**Work function and density of states near the Fermi level in a set of films with (110) faces**

For 19 films with (110) faces, the work function and density of states near the Fermi level were calculated with optB88-vdW, using SIESTA, and the results are collected in the following table. All structures were first relaxed with PBEsol, and the calculations were then performed on them.

\begin{tabular}{lrrrr}
\hline
crystal & crystal structure & film & work function (eV) & DOS within 0.2 eV of the Fermi level (states/eV per atom) \\
\hline
LaC2(110) & I4/mmm & 13.8 Å & 2.4 & 0.31 \\
Y3Mg2CdPt3(110) & – & 8 Å, Mg at the surface & 3.3 & 0.62 \\
Hf4ZnAu(110) & – & 9 Å, Zn at the surface & 3.6 & 1.39 \\
YCdPt(110) & – & 8 Å, Cd at the surface & 3.6 & 0.63 \\
Hf2Au(110) & – & 9 Å, Au at the surface & 3.6 & 1.34 \\
MgZrInRu(110) & P4mm & 11.6 Å & 3.8 & 0.71 \\
V2W3(110) & C2/m & 4.1 Å & 4.1 & 1.14 \\
TiNbRu2(110) & Heusler & 4.4 Å & 4.1 & 0.85 \\
NbNiSi(110) & half-Heusler & 9.9 Å & 4.4 & 0.45 \\
Ti2Ni2GeSn(110) & – & 8 Å, Sn at the surface & 4.5 & 0.62 \\
MnFeNiPd(110) & P4mm & 3.8 Å & 4.5 & 0.88 \\
CrCo2Si(110) & Heusler & 3.9 Å & 4.6 & 1.18 \\
Ni2AgSn(110) & Heusler & 8.6 Å & 4.6 & 0.63 \\
CdCoIrSi(110) & P4mm & 4.0 Å & 4.7 & 1.13 \\
Al2NiRh(110) & P4/mmm & 4.1 Å & 4.7 & 0.56 \\
HfTiSi2Ge2(110) & F222 & 6.5 Å & 4.7 & 0.47 \\
CoNi2Cu2(110) & I4/mmm & 7.0 Å & 4.7 & 0.94 \\
Fe2NiPt(110) & Pmmm & 8.5 Å & 4.9 & 0.85 \\
FeNiPt2(110) & Pmmm & 8.6 Å & 5.2 & 1.08 \\
\hline
\end{tabular}

The density of states near the Fermi level is highest for Hf4ZnAu(110), at 1.39 states/eV per atom, and lowest for LaC2(110), at 0.31 states/eV per atom. No clear connection between the work function and the density of states near the Fermi level can be seen among these crystals. For the 3 crystals that contain cobalt, the density of states near the Fermi level averages 1.08 states/eV per atom, against 0.78 states/eV per atom for the other crystals.